**Computed formation energy, lattice parameter c and volume per atom of crystals of space group P4mm that contain iridium**

We calculated the formation energy, lattice parameter c and volume per atom of 6 crystals of space group P4mm that contain iridium with LDA, using GPAW 26.7.0, and the results are collected in the table.

| crystal | formation energy (eV/atom) | c (Å) | volume per atom (Å³) |
|---|---|---|---|
| Al3NiIrRu | -0.781 | 8.60 | 12.5 |
| Al3NiRhIr | -0.891 | 8.73 | 12.5 |
| Al3NiPtIr | -0.847 | 9.13 | 12.9 |
| Al9NiAgIr | -0.209 | 11.63 | 14.5 |
| Al9AgIrRu | -0.246 | 11.69 | 14.5 |
| Al9CuAgIr | -0.152 | 11.68 | 14.7 |

There is a tendency here: where the lattice parameter c is larger, the volume per atom is mostly larger as well. One exception is Al9AgIrRu compared with Al9CuAgIr. Although the lattice parameter c of Al9AgIrRu is larger, at 11.69 Å against 11.68 Å, its volume per atom of 14.5 Å³ is smaller than the 14.7 Å³ of Al9CuAgIr.